This table lists outward shift of the neighbours and maximum shift of a host atom for 10 point defects in crystals that contain palladium. All values were calculated with PET-OMat-S in UPET 0.3.1.

| crystal | crystal structure | defect | mean outward shift of neighbours (Å) | max. shift of a host atom (Å) |
|---|---|---|---|---|
| Th3HfPd12 | P-3m1 | Th vacancy (site 1 of 2), cell of 31 atoms | −0.1 | 0.260 |
| ZnPdRuPb | P4mm | Pb-on-Ru antisite, cell of 32 atoms | 0.2 | 0.239 |
| PdSnS | Pca2_1 | S-on-Pd antisite, cell of 24 atoms | 0.2 | 0.238 |
| InPd2Sb | P4/mmm | Sb vacancy, cell of 31 atoms | 0.0 | 0.186 |
| PdSb | NiAs type | Sb-on-Pd antisite, cell of 32 atoms | 0.1 | 0.182 |
| Pd2Si | P-62m | Si vacancy (site 2 of 2), cell of 26 atoms | 0.0 | 0.155 |
| NiPdSi2 | Pmn2_1 | Si-on-Pd antisite, cell of 32 atoms | 0.0 | 0.121 |
| PdPt3Si3Ge | Pm | Ge vacancy, cell of 31 atoms | 0.0 | 0.109 |
| Ni3Pd2 | I4/mmm | Pd-on-Ni antisite (next to 4 Ni and 8 Pd), cell of 25 atoms | 0.0 | 0.054 |
| PdRuSi4 | R-3m | Si-on-Pd antisite, cell of 24 atoms | 0.0 | 0.047 |

The maximum shift of a host atom ranges from 0.047 Å for the Si-on-Pd antisite in PdRuSi4 to 0.260 Å for the Th vacancy in Th3HfPd12. In this table, outward shift of the neighbours and maximum shift of a host atom show no clear relation. The 4 crystals that contain silicon have a mean maximum shift of a host atom of 0.108 Å. The others have a mean of 0.193 Å.